The table lists transverse speed of sound, Poisson's ratio and minimum optical phonon frequency for 11 crystals that contain tungsten, calculated at the SevenNet-l3i5 level with SevenNet.

| crystal | transverse speed of sound (km/s) | Poisson's ratio | min. optical phonon at Γ (cm⁻¹) |
|---|---|---|---|
| HfWC (P3m1) | 2.4 | 0.346 | 119 |
| TiTaWSi6 (P2) | 2.9 | 0.340 | 95 |
| W3Si5Ge (Cm) | 3.1 | 0.309 | 90 |
| TaNbW5Mo (R3m) | 2.1 | 0.381 | 89 |
| HfWO4 (Pc) | 2.7 | 0.351 | 87 |
| W5SiB2 (I4/mcm) | 2.5 | 0.362 | 87 |
| ZnCdW2O8 (P2) | 2.1 | 0.364 | 74 |
| HfWO5 (Cc) | 2.5 | 0.268 | 73 |
| TiNbW2Si4 (Pmm2) | 2.5 | 0.340 | 70 |
| Sr3FeWO7 (I4mm) | 3.1 | 0.286 | 60 |
| TaFe2W (Heusler) | 1.4 | 0.440 | 36 |

Among these crystals, the highest Poisson's ratio belongs to TaFe2W and the lowest Poisson's ratio to HfWO5. Crystals with a higher Poisson's ratio mostly have a lower transverse speed of sound, though not without exception. Compare TiTaWSi6 with HfWO5: the Poisson's ratio is 0.340 against 0.268, while the transverse speed of sound is 2.9 km/s against 2.5 km/s, so the transverse speed of sound of TiTaWSi6 is higher despite its higher Poisson's ratio. The 3 crystals that contain tantalum have a mean Poisson's ratio of 0.387, the others one of 0.328.

Some of these crystals exist only on paper. Calculations of this kind leave open whether they can be made.